The table below lists the maximum shift of a host atom and defect formation energy of 13 niobium vacancies, calculated with SevenNet-0 in SevenNet.

```
crystal	crystal structure	defect	max. shift of a host atom (Å)	defect formation energy (eV)
NbN	NiAs type	Nb vacancy, cell of 35 atoms	0.1	0.4
ZrHf3Nb2N6	P3m1	Nb vacancy (site 1 of 2), cell of 35 atoms	0.1	0.8
Nb3Sb	Pm-3n	Nb vacancy, cell of 31 atoms	0.0	1.1
Ti4Nb3Al9	P4/mmm	Nb vacancy (site 1 of 2), cell of 31 atoms	0.0	1.4
NbCo2	cubic Laves	Nb vacancy, cell of 23 atoms	0.4	1.7
Ti2NbSi2	P4/mbm	Nb vacancy, cell of 29 atoms	0.1	2.3
TaNbCo6	P4/mmm	Nb vacancy, cell of 31 atoms	0.1	2.6
Nb3Os	Pm-3n	Nb vacancy, cell of 31 atoms	0.2	2.6
HfNbCN	P3m1	Nb vacancy, cell of 35 atoms	0.1	3.1
Sr3TiNb2O9	P-3m1	Nb vacancy, cell of 29 atoms	0.4	4.3
HfNbC2	P4/mmm	Nb vacancy, cell of 31 atoms	0.1	5.2
CaZrNb2O8	C2	Nb vacancy (site 1 of 2), cell of 23 atoms	0.6	12.2
KNbO3	P4mm	Nb vacancy, cell of 29 atoms	1.1	12.3
```

The defect formation energy is highest for the Nb vacancy in KNbO3 and lowest for the Nb vacancy in NbN, at 12.3 eV and 0.4 eV respectively. A larger maximum shift of a host atom mostly goes with a higher defect formation energy in this table. Compare the Nb vacancy in NbCo2 and the Nb vacancy in HfNbC2: the maximum shift of a host atom is 0.4 Å for the Nb vacancy in NbCo2 and 0.1 Å for the Nb vacancy in HfNbC2, so the Nb vacancy in NbCo2 has the larger maximum shift of a host atom. Its defect formation energy, however, is lower: 1.7 eV against 5.2 eV. Likewise, the Nb vacancy in NbN has a larger maximum shift of a host atom than the Nb vacancy in Ti4Nb3Al9, 0.1 Å against 0.0 Å, while the defect formation energy of the Nb vacancy in NbN is lower than that of the Nb vacancy in Ti4Nb3Al9, 0.4 eV against 1.4 eV. Split the table into the 3 crystals that contain oxygen and the rest. The mean defect formation energy is 9.6 eV for the first group and 2.1 eV for the second.